Results for crystals that contain molybdenum: densities of states near the Fermi level

The table lists the densities of states near the Fermi level of 13 crystals that contain molybdenum, which I calculated with PBE in Elk. I used structures that had been relaxed beforehand with PBEsol. The mean atomic mass is not a calculated result but follows from the formula.

| crystal | mean atomic mass (u) | DOS within 0.2 eV of the Fermi level (states/eV per atom) |
|---|---|---|
| CrMoB8 (C2/m) | 23.4 | 0.106 |
| MoC (NiAs type) | 54.0 | 0.380 |
| Ta2MoN3 (P-6) | 83.3 | 0.421 |
| TaMo2 (I4/mmm) | 124.3 | 0.430 |
| ZrHfW2Mo2 (Imm2) | 138.2 | 0.486 |
| Ta2WMo2 (C2/m) | 147.5 | 0.499 |
| W3Mo2 (I4/mmm) | 148.7 | 0.521 |
| VMoC2 (P-3m1) | 42.7 | 0.731 |
| Al3Mo (I4/mmm) | 44.2 | 0.761 |
| Ru5Mo (P-6m2) | 100.2 | 0.924 |
| TaCo6Mo (P-6m2) | 78.8 | 0.967 |
| MnMo (Cmmm) | 75.4 | 0.994 |
| RuMo (R-3m) | 98.5 | 0.999 |

In this table I see no clear relation between the mean atomic mass and the density of states near the Fermi level. The density of states near the Fermi level ranges from 0.106 states/eV per atom for CrMoB8 to 0.999 states/eV per atom for RuMo.